Crystals that contain oxygen: band gaps

The following table collects band gaps for 7 crystals that contain oxygen. These are calculated values, obtained with PBE using Quantum ESPRESSO. Before these calculations, the structures had been relaxed with another method, r2SCAN. We should keep in mind that the mean atomic mass is taken from the formula. It is not a calculated result. These results do not establish that each crystal can be made. A few of them exist only as entries on paper.

| crystal | structure | band gap (eV) | mean atomic mass (u) |
|---|---|---|---|
| HfO2 | rutile | 4.1 | 70 |
| ZrHf2O6 | P-3m1 | 3.6 | 60 |
| HfSnO4 | I4_1md | 2.3 | 60 |
| Zr3Hf3Si2O16 | F222 | 3.8 | 47 |
| HfSi2GeO8 | Pmmm | 1.9 | 36 |
| ZrSiN2O | Cc | 3.4 | 33 |
| SiGeN2O | P2_1 | 3.9 | 29 |

The band gap and the mean atomic mass seem to vary independently of each other in this table.